Minimum direct gap, density and mean nearest-neighbour distance across a set of crystals that contain germanium

Using VASP 6.6.1 with PBE, the minimum direct gap, density and mean nearest-neighbour distance were calculated for 11 crystals that contain germanium, and the results are gathered in the table.

| crystal | minimum direct gap (eV) | density (g/cm³) | mean nearest-neighbour distance (Å) |
|---|---|---|---|
| Hf2GeO6 (Immm) | 1.078 | 9.3 | 2.14 |
| Ge3SnO8 (Pmmm) | 0.717 | 6.1 | 1.93 |
| LuNbSiGeO8 (I-4m2) | 3.029 | 5.9 | 1.78 |
| Zr3GeO8 (Immm) | 2.079 | 5.4 | 2.00 |
| MgGeO3 (I4/mcm) | 2.200 | 4.9 | 1.95 |
| ZrTiGe4O12 (C2) | 3.325 | 4.1 | 1.78 |
| Li4SiGeTe6 (Cm) | 1.035 | 4.0 | 2.62 |
| GeO2 (C222_1) | 3.264 | 3.4 | 1.75 |
| Mg2TiGeS6 (R3) | 0.432 | 3.1 | 2.42 |
| Si10GeSn (Cm) | 0.464 | 3.0 | 2.38 |
| K2MgGeO4 (F-43m) | 2.458 | 2.7 | 2.21 |

There is a general trend for the minimum direct gap to be smaller where the mean nearest-neighbour distance is larger. K2MgGeO4 does not fit this tendency: its mean nearest-neighbour distance is larger than that of Ge3SnO8 (2.21 Å against 1.93 Å), yet its minimum direct gap is larger (2.458 eV against 0.717 eV).